The table below covers 7 point defects in crystals that contain oxygen. Its columns give the maximum gap near the Fermi level, change in volume per atom and distance to the site's neighbours. None of these values was measured. They come from PBEsol calculations in VASP.

\begin{tabular}{lrrrrr}
\hline
crystal & crystal structure & defect & max. gap near the Fermi level (eV) & change in volume (\%) & mean distance to neighbours (Å) \\
\hline
GeSnO4 & P-42\_1m & Ga-doped, cell of 24 atoms & 1.3 & -1.935 & 1.99 \\
SrHfO3 & Cmcm & 8.33\% N & 2.7 & 0.895 & 2.12 \\
RbCuO & I4/mmm & Ag-doped, cell of 36 atoms & 1.1 & 0.896 & 2.05 \\
ScTaO4 & Pc & 12.5\% N & 1.6 & 0.922 & 2.20 \\
HfO2 & P4\_2/nmc & 25\% F, −3\% biaxial strain in the (001) plane & 3.4 & 2.233 & 2.23 \\
LaCuSeO & P4/nmm & 25\% Sr & 1.7 & 2.936 & 2.44 \\
Mg2GeSnO6 & R3 & Sb-doped, cell of 40 atoms & 1.8 & 4.597 & 2.28 \\
\hline
\end{tabular}

Compare the distance to the site's neighbours with the change in volume per atom. On the whole, a larger distance to the site's neighbours comes with a larger change in volume per atom. The tendency does not always hold. For SrHfO3 with 8.33% N the distance to the site's neighbours is 2.12 Å, for Ag-doped RbCuO it is 2.05 Å. The change in volume per atom of SrHfO3 with 8.33% N is 0.895 %, which is smaller than the 0.896 % of Ag-doped RbCuO. The change in volume per atom spans a range from −1.935 % for Ga-doped GeSnO4 to 4.597 % for Sb-doped Mg2GeSnO6.